# Calculated defect formation energy, maximum shift of a host atom, outward shift of the neighbours and density of states near the Fermi level of point defects in crystals that contain platinum

Listed below are 11 point defects in crystals that contain platinum and their defect formation energy, maximum shift of a host atom, outward shift of the neighbours and density of states near the Fermi level, each computed in the unnamed plane-wave code with r2SCAN.

| crystal | crystal structure | defect | defect formation energy (eV) | max. shift of a host atom (Å) | mean outward shift of neighbours (Å) | DOS within 0.4 eV of the Fermi level (states/eV per atom) |
|---|---|---|---|---|---|---|
| AuPt7 | Fm-3m | Au-on-Pt antisite (next to 12 Pt), cell of 32 atoms | 0.332 | 0.0 | 0.02 | 1.2 |
| Ta8Pt | I4/mmm | Ta vacancy (14-fold site), cell of 26 atoms | 3.182 | 0.2 | -0.03 | 0.8 |
| Be12Pt | I4/mmm | Be vacancy (site 2 of 3), cell of 51 atoms | 0.133 | 0.1 | -0.03 | 0.1 |
| PtRh | R-3m | Pt vacancy, cell of 31 atoms | 1.221 | 0.1 | -0.06 | 1.5 |
| Pt3IrSi4 | Pm | Ir vacancy, cell of 31 atoms | 2.124 | 0.2 | -0.08 | 0.2 |
| TiPt | Pmma | Pt vacancy, cell of 31 atoms | 1.292 | 0.1 | -0.03 | 0.9 |
| Pt3Sn4 | R-3m | Pt vacancy (next to 1 Pt and 7 Sn), cell of 27 atoms | 0.686 | 0.2 | -0.07 | 0.3 |
| NaPt3B | P6/mmm | Na vacancy (14-fold site), cell of 29 atoms | 1.651 | 0.4 | -0.05 | 0.3 |
| PtSn4 | Ccce | Pt vacancy, cell of 29 atoms | 1.354 | 0.1 | -0.09 | 0.4 |
| YGa3Pt | I-4m2 | Y-on-Pt antisite, cell of 25 atoms | 2.598 | 0.2 | 0.19 | 0.3 |
| NbPt2Si3 | Pmc2_1 | Pt vacancy (10-fold site), cell of 23 atoms | 2.574 | 0.2 | -0.05 | 0.3 |

The smallest outward shift of the neighbours was calculated for the Pt vacancy in PtSn4, -0.09 Å, whereas the Y-on-Pt antisite in YGa3Pt reaches the largest outward shift of the neighbours in the set, 0.19 Å. Within this set, the outward shift of the neighbours cannot be inferred from the maximum shift of a host atom in any clear way. Neutral defects are considered, with energies referred to the pure elements as the source and sink of atoms.